The table lists the elastic constant C44, transverse speed of sound and elastic constant C33 of 6 crystals that contain oxygen, calculated with SevenNet-0 in SevenNet.

| crystal | C44 (GPa) | transverse speed of sound (km/s) | C33 (GPa) |
|---|---|---|---|
| Li7TiO6 (R3) | 47.6 | 3.91 | 108.51 |
| LaAl2BiO6 (P4/mmm) | 121.5 | 3.78 | 331.95 |
| LuAlO3 (R3m) | 116.0 | 3.36 | 291.96 |
| ScAlInBiO6 (R3) | 34.8 | 2.95 | 181.14 |
| ZrTiZn2O6 (R3) | 36.5 | 2.81 | 100.30 |
| SrMoSnO6 (P312) | 26.9 | 2.45 | 76.41 |

A higher elastic constant C44 tends to go with a higher elastic constant C33 in this table. Counter to this tendency, the elastic constant C33 of Li7TiO6 (108.51 GPa) is lower than that of ScAlInBiO6 (181.14 GPa), even though the elastic constant C44 of Li7TiO6 is higher (47.6 GPa vs 34.8 GPa). Averaged over the 3 crystals that contain aluminium, the elastic constant C33 is 268.35 GPa, compared with 95.07 GPa for the rest.